# Formation energy and volume per atom: calculated values for crystals that contain iron

For 18 crystals that contain iron, the formation energy and volume per atom were calculated with PET-OMat-S in UPET 0.3.1. The results are listed in the table below.

```
crystal	formation energy (eV/atom)	volume per atom (Å³)
V3Ga2Fe3N2 (P-4m2)	-0.443	11.5
BaFeAuAs2 (I-4m2)	-0.418	23.2
AlFe2Co3 (P4/mmm)	-0.235	11.6
FeNi2Pt3 (Pmmm)	-0.153	13.6
Fe3Ni3Pt2 (P4mm)	-0.137	12.5
Fe3Pt2Re3 (Amm2)	-0.080	13.7
FeNi3 (I4/mmm)	-0.073	11.0
MnFeNi9Pd (Amm2)	-0.057	11.4
MnFeCoNi6Pd3 (Pm)	-0.046	12.3
FeNi (Pmma)	-0.035	11.2
FeSb3 (Im-3)	-0.024	24.2
FeCo (Cmmm)	-0.016	11.4
ZnFeRuGe (I4/mmm)	0.001	13.3
FeCo3 (C2/m)	0.020	11.1
MnFe3 (P-6m2)	0.039	10.2
FeBiI (Pmn2_1)	0.160	24.6
Fe2NiAg (P3m1)	0.265	13.1
Cr3Fe3Pb2 (P-6m2)	0.481	14.8
```

The volume per atom is largest for FeBiI (24.6 Å³) and smallest for MnFe3 (10.2 Å³). In this set of crystals, formation energy and volume per atom appear to be unrelated.